## Worked example on crystals of four elements: formation energy, effective electron mass and band gap

The table below listed the formation energy, effective electron mass and band gap of 13 crystals of four elements, all calculated with PBEsol in VASP 6.6.1.

| crystal | structure | formation energy (eV/atom) | electron mass (mₑ) | band gap (eV) |
|---|---|---|---|---|
| Mg3CdI2N2 | Cmm2 | -0.5785 | 0.262 | 0.967 |
| SrZr2PbO6 | Fm-3m | -2.9440 | 0.369 | 2.942 |
| Al2GaAg3O6 | C2/m | -1.8130 | 0.440 | 1.272 |
| Zn4PC4N7 | P1 | -0.0140 | 1.291 | 2.573 |
| Al2In6AsP7 | P3m1 | -0.2658 | 0.085 | 0.945 |
| SrAl2SnO6 | R32 | -2.5692 | 0.254 | 0.708 |
| MgCdSn2O6 | Pmn2_1 | -1.8142 | 0.211 | 1.561 |
| Zr2TlSbO6 | Amm2 | -2.4955 | 0.368 | 2.638 |
| BaSr2Zr3O9 | P-3m1 | -3.3819 | 0.485 | 3.234 |
| LaYV2O8 | I-4m2 | -3.1101 | 1.157 | 2.940 |
| Ga4In2As3P3 | P1 | -0.2869 | 0.046 | 0.579 |
| Al4In2As5P | Pm | -0.3555 | 0.098 | 1.131 |
| CsAlSiO4 | P6_3 | -2.8585 | 0.425 | 4.733 |

The table showed a tendency for the band gap to be larger in crystals whose effective electron mass was larger. For Zn4PC4N7 compared with CsAlSiO4, the tendency was reversed. The effective electron mass was 1.291 mₑ against 0.425 mₑ, while the band gap was 2.573 eV against 4.733 eV, so Zn4PC4N7 had the larger effective electron mass and still the smaller band gap. Of all entries, Zn4PC4N7 had the largest effective electron mass (1.291 mₑ) and Ga4In2As3P3 the smallest effective electron mass (0.046 mₑ). Band gaps from PBEsol are usually underestimated compared with measurements. Whether all of these crystals can actually be made was not settled by the calculations, and some of them exist only on paper.